**Table of maximum zone-centre phonon frequency without LO shift and band gap for crystals that contain magnesium**

The table below lists the maximum zone-centre phonon frequency without LO shift and band gap of 9 crystals that contain magnesium, as calculated with r2SCAN in the unnamed code.

```
crystal,"max. phonon at Γ, no LO shift (cm⁻¹)",band gap (eV)
La2MgHfO6 (R-3),718,4.85
MgS (P4_2/mnm),368,4.07
K2MgH4 (I4/mmm),1186,4.03
Li2MgZrO4 (I-4m2),546,3.68
MgSe (NiAs type),374,3.13
MgZnTe2 (Pmc2_1),260,2.17
Mg3HgTe4 (P-43m),266,1.56
Mg2Zn5Te6S (R3m),314,1.18
MgSnSe3 (R-3),245,0.65
```

Of the crystals listed, La2MgHfO6 has the largest band gap, 4.85 eV, and MgSnSe3 has the smallest band gap, 0.65 eV. A broad positive relation between band gap and maximum zone-centre phonon frequency without LO shift is observed: a larger band gap mostly goes with a higher maximum zone-centre phonon frequency without LO shift. A counterexample is MgS, whose band gap (4.07 eV) is larger than that of Li2MgZrO4 (3.68 eV) but whose maximum zone-centre phonon frequency without LO shift (368 cm⁻¹) is lower than the value for Li2MgZrO4 (546 cm⁻¹). The mean band gap is 1.64 eV among the 3 crystals that contain tellurium and 3.40 eV among those that do not.